Table of densities for crystals of two elements

The table lists the calculated densities of 18 crystals of two elements, obtained with LDA in ABINIT 10.8.3. Unlike the other columns, the mean atomic mass follows directly from the formula.

| crystal | structure | mean atomic mass (u) | density (g/cm³) |
|---|---|---|---|
| Li2S | antifluorite | 15 | 1.8 |
| NiO2 | P-3m1 | 30 | 5.4 |
| SnO2 | I4_1/amd | 50 | 6.3 |
| In2O3 | R-3c | 56 | 7.5 |
| TiAs | NiAs type | 61 | 6.1 |
| Mg3Sb2 | P-3m1 | 63 | 4.2 |
| WB2 | P6/mmm | 68 | 13.3 |
| HfO2 | rutile | 70 | 9.7 |
| Cu3Pd | P4/mmm | 74 | 10.5 |
| CuPd | Cmmm | 85 | 11.0 |
| PdMo | R-3m | 101 | 11.6 |
| CsBr | CsCl type | 106 | 5.0 |
| BiO | R3m | 112 | 9.2 |
| MnIr | R-3m | 124 | 16.8 |
| CuPt | R-3m | 129 | 16.4 |
| LaTe | rock salt | 133 | 6.9 |
| PtTe | NiAs type | 161 | 12.6 |
| Pt2Mo | Immm | 162 | 18.4 |

As a tendency, a higher density is found together with a higher mean atomic mass. Against this tendency, LaTe has a higher mean atomic mass than WB2 (133 u and 68 u) and still a lower density (6.9 g/cm³ and 13.3 g/cm³). The lower density of LaTe relative to WB2, despite heavier atoms, follows from its larger volume per atom: 31.93 Å³ for LaTe and 8.52 Å³ for WB2.